## Films that contain cadmium: calculated ionisation energy and minimum direct gap

For 19 films that contain cadmium, the table reports the ionisation energy and minimum direct gap. All entries come from HSE06 calculations that we run in VASP. We relax all crystal structures with PBEsol before these calculations.

```
crystal            crystal structure                     film  ionisation energy (eV)  minimum direct gap (eV)
CdBiBrO2(010)                 P2_1/m                    4.2 Å                     7.4                     4.13
Mg2ZnCdO4(11-20)                P3m1                    8.3 Å                     6.6                     3.06
CdHg2Te2Se(010)                    –  14 Å, Se at the surface                     5.6                     1.04
ZnCd3Se3S(010)                    Cm                   10.4 Å                     6.4                     2.55
HgCdSe2(11-20)                  P3m1                    8.7 Å                     6.2                     1.93
CaCd2As2(11-20)                P-3m1                    4.4 Å                     5.0                     1.70
Cd2HgSeS2(11-20)                P3m1                    6.3 Å                     6.2                     2.28
CdPb3S4(11-20)                  R-3m                    8.2 Å                     5.3                     2.27
BaCdAsF(100)                  P4/nmm                   10.9 Å                     4.0                     1.62
CdSb(001)                       Pbca                   17.1 Å                     4.8                     1.14
HgCdTe2(11-20)                  P3m1                    9.2 Å                     5.7                     1.88
Cd2PCl(11-20)                   P3m1                    6.5 Å                     5.8                     1.98
CdSnAs2(110)                   I-42d                    4.3 Å                     5.6                     1.77
ZnCd2SeS2(100)                  Imm2                    4.1 Å                     6.5                     3.21
CdAs(010)                       Pbca                    7.8 Å                     4.9                     1.32
Zn2CdTe2Se(11-20)               P3m1                    8.5 Å                     5.9                     2.52
Cd3Te2Se(100)                  I-4m2                    9.0 Å                     5.8                     2.14
CdS(001)                   rock salt                    8.1 Å                     5.6                     2.54
CdHgTeS(11-20)                  P3m1                    6.6 Å                     6.1                     2.16
```

The minimum direct gap and the ionisation energy follow a common trend: where the minimum direct gap is larger, the ionisation energy is usually higher too. Compared with HgCdSe2(11-20), CdS(001) has a larger minimum direct gap (2.54 eV against 1.93 eV), yet a lower ionisation energy (5.6 eV against 6.2 eV), contrary to the trend. With 4.13 eV, CdBiBrO2(010) reaches the largest minimum direct gap of the set. CdHg2Te2Se(010) marks the other end with 1.04 eV. We split the table into the 4 crystals that contain zinc and the others. Their mean minimum direct gap is 2.83 eV and 1.99 eV, respectively.